**Band gaps of crystals that contain hafnium**

This entry covers 14 crystals that contain hafnium. Their band gaps were calculated with HSEsol, using VASP. All calculations start from structures that had been relaxed with PBEsol. The mean atomic mass is not a calculated result. It follows from the formula.

| crystal | structure | mean atomic mass (u) | band gap (eV) |
|---|---|---|---|
| HfSi3O8 | Cmmm | 32.6 | 5.0 |
| HfTi3O8 | Pm | 37.5 | 4.5 |
| HfTi3O8 | Cm | 37.5 | 4.4 |
| HfTiO4 | Cmmm | 48.4 | 3.6 |
| HfTiO4 | P2_1 | 48.4 | 4.0 |
| Sr2HfTiO6 | P4/mbm | 49.8 | 3.4 |
| ZrHf2TiO8 | P-4m2 | 52.0 | 3.8 |
| SrHfO3 | cubic perovskite | 62.8 | 5.2 |
| KLaHfPbO6 | F-43m | 66.0 | 4.3 |
| HfTiSn2Pb4O12 | I4mm | 74.2 | 3.4 |
| Hf3Ti2WN6 | Pm | 74.9 | 0.0 |
| HfPbO3 | cubic perovskite | 86.7 | 3.4 |
| HfWN2 | P4/mmm | 97.6 | 0.0 |
| HfSe | NiAs type | 128.7 | 0.0 |

HfTiSn2Pb4O12 and Hf3Ti2WN6 match closely in mean atomic mass (74.2 u, 74.9 u). Their band gap values of 3.4 eV and 0.0 eV do not. Where the mean atomic mass is higher, the band gap is mostly smaller. SrHfO3 has a higher mean atomic mass than HfTiO4 (Cmmm), at 62.8 u against 48.4 u. Yet its band gap is larger, at 5.2 eV against 3.6 eV. Averaged over the 11 crystals that contain oxygen, the band gap is 4.1 eV. Averaged over all others, it is 0.0 eV.